For each of 10 crystals that contain iridium, the table gives the volume per atom, density and density of states near the Fermi level as calculated with r2SCAN+rVV10 in the unnamed code.

| crystal | volume per atom (Å³) | density (g/cm³) | DOS within 0.2 eV of the Fermi level (states/eV per atom) |
|---|---|---|---|
| Ni2Ir7 (P-31m) | 13.41 | 20.131 | 1.16 |
| TaIr3 (Cu3Au type) | 14.69 | 21.414 | 0.30 |
| NbIr3 (Cu3Au type) | 14.70 | 18.905 | 0.34 |
| Ir4SiGe3 (Cm) | 15.76 | 13.369 | 0.26 |
| IrO2 (rutile) | 10.53 | 11.783 | 0.47 |
| Mn3Cr3Ir2 (P-6m2) | 11.69 | 12.518 | 1.20 |
| IrRu3 (P6_3/mmc) | 13.55 | 15.178 | 0.83 |
| Al2RhIr (Heusler) | 13.23 | 10.957 | 0.30 |
| SrIrGe3 (I4mm) | 20.02 | 8.256 | 0.33 |
| NiIrGe2 (Pmc2_1) | 14.32 | 11.481 | 0.29 |

In this table the density of states near the Fermi level and the density show no clear relation.